**Crystals that contain magnesium: bulk modulus, transverse speed of sound and formation energy**

Listed below are 7 crystals that contain magnesium with their bulk modulus, transverse speed of sound and formation energy, each worked out in MACE 0.3.16 with MACE-MPA-0.

| crystal | structure | bulk modulus (GPa) | transverse speed of sound (km/s) | formation energy (eV/atom) |
|---|---|---|---|---|
| CaMgSi2O6 | R-3 | 126 | 4.9 | −2.919 |
| Li4Mg2SiSn | Cmm2 | 40 | 3.1 | −0.296 |
| Mg3ZnCd4O8 | P1 | 99 | 2.4 | −1.788 |
| Na4Mg2Se3S | Fmm2 | 26 | 2.2 | −1.098 |
| Mg2ZnHgO4 | Amm2 | 92 | 2.2 | −1.806 |
| LiMg2Ag3 | P-3m1 | 48 | 1.7 | −0.247 |
| MgAg6P4 | P-6m2 | 79 | 0.9 | 0.135 |

As a rule of thumb, the transverse speed of sound tends to be lower where the formation energy is higher. There are exceptions. Not all crystals follow this pattern. The formation energy is higher for Li4Mg2SiSn (−0.296 eV/atom) than for Mg2ZnHgO4 (−1.806 eV/atom), whereas the transverse speed of sound of Li4Mg2SiSn (3.1 km/s) is higher than that of Mg2ZnHgO4 (2.2 km/s). The mean formation energy is −2.171 eV/atom among the 3 crystals that contain oxygen, compared with −0.377 eV/atom among the rest.

Not all of these crystals are known to be makeable. Calculations like these cannot show that, and some of the crystals exist only on paper.